### Results for crystals that contain indium (volume per atom, transverse speed of sound and Poisson's ratio)

I calculated the volume per atom, transverse speed of sound and Poisson's ratio of 8 crystals that contain indium with PET-OMat-S, using UPET, and the values are collected in the table below.

| crystal | structure | volume per atom (Å³) | transverse speed of sound (km/s) | Poisson's ratio |
|---|---|---|---|---|
| AlGa2InS6 | R3 | 19.5 | 2.50 | 0.36 |
| In5As2N3 | I-4m2 | 20.8 | 2.12 | 0.34 |
| In4CuAuSn4 | C2 | 25.1 | 1.29 | 0.37 |
| Ga2In4As3P3 | Cm | 26.0 | 2.53 | 0.27 |
| Al3InAg4Se8 | C2 | 26.2 | 1.77 | 0.36 |
| La6In2CN | Fm-3m | 28.0 | 2.50 | 0.22 |
| Ga3In2Sb3As2 | Cm | 29.8 | 2.19 | 0.26 |
| InAlSb2 | P3m1 | 33.3 | 2.14 | 0.28 |

I get the highest Poisson's ratio for In4CuAuSn4 (0.37) and the lowest Poisson's ratio for La6In2CN (0.22). I see a general trend: a higher transverse speed of sound usually comes with a lower Poisson's ratio. Compare AlGa2InS6 with InAlSb2. The transverse speed of sound of AlGa2InS6 is 2.50 km/s, that of InAlSb2 2.14 km/s, but the Poisson's ratio of AlGa2InS6, 0.36, is higher than that of InAlSb2, 0.28. Although AlGa2InS6 and Ga2In4As3P3 are about level in transverse speed of sound, at 2.50 km/s and 2.53 km/s, they are well apart in Poisson's ratio, at 0.36 and 0.27.

Whether all these crystals can be made is not something these calculations reveal, and some of them exist only on paper.